**Results for films with (110) faces: mean nearest-neighbour distance and density of states near the Fermi level**

The following table holds the mean nearest-neighbour distance and density of states near the Fermi level of 8 films with (110) faces. Each value was obtained from an LDA calculation in GPAW.

| crystal | crystal structure | film | mean nearest-neighbour distance (Å) | DOS within 0.2 eV of the Fermi level (states/eV per atom) |
|---|---|---|---|---|
| Nb(110) | bcc | 13.8 Å | 2.75 | 1.341 |
| TiCu(110) | P4/mmm | 7.4 Å | 2.56 | 1.521 |
| WMo(110) | – | 9 Å, W at the surface | 2.64 | 0.732 |
| CdSe(110) | rock salt | 8.0 Å | 2.63 | 0.096 |
| MnFe2Si(110) | Heusler | 7.7 Å | 2.32 | 0.963 |
| TiRu(110) | CsCl type | 10.7 Å | 2.56 | 0.677 |
| WSi2(110) | I4/mmm | 9.0 Å | 2.51 | 0.478 |
| Hf2Cu(110) | I4/mmm | 11.0 Å | 2.69 | 0.917 |

Of all crystals in the table, Nb(110) has the largest mean nearest-neighbour distance, at 2.75 Å. The smallest mean nearest-neighbour distance belongs to MnFe2Si(110), at 2.32 Å. Within this set, knowing the mean nearest-neighbour distance of a crystal says little about its density of states near the Fermi level. WMo(110) and CdSe(110) match closely in mean nearest-neighbour distance, at 2.64 Å and 2.63 Å respectively. Their densities of states near the Fermi level, 0.732 states/eV per atom and 0.096 states/eV per atom, do not.